### Crystals that contain lead and their calculated minimum direct gap, effective electron mass and effective hole mass

The table lists the minimum direct gap, effective electron mass and effective hole mass of 7 crystals that contain lead, calculated with LDA in Quantum ESPRESSO 7.5. The structures used here are those obtained from an earlier relaxation with PBE.

```
crystal           minimum direct gap (eV)  electron mass (mₑ)  hole mass (mₑ)
Pb2SeS (Pmm2)                       0.352                 0.1             0.1
ZnPbTeSe (R3m)                      1.321                 0.4             0.5
PbZrO3 (Amm2)                       2.826                 0.4             0.6
ScTaPb2O6 (Amm2)                    2.839                 0.4             0.6
PbZrO3 (I4/mcm)                     2.234                 0.3             0.8
Si2GePbN4O2 (P1)                    1.557                 0.6             2.2
CaPbF4 (R-3m)                       4.674                 0.9             4.5
```

Among the crystals listed, CaPbF4 has the largest minimum direct gap (4.674 eV) and Pb2SeS the smallest (0.352 eV). A larger minimum direct gap is, for the most part, accompanied by a larger effective hole mass. The tendency does not hold for ScTaPb2O6 compared with Si2GePbN4O2. Although the minimum direct gap of ScTaPb2O6 is larger, 2.839 eV as opposed to 1.557 eV, its effective hole mass of 0.6 mₑ is smaller than the 2.2 mₑ of Si2GePbN4O2.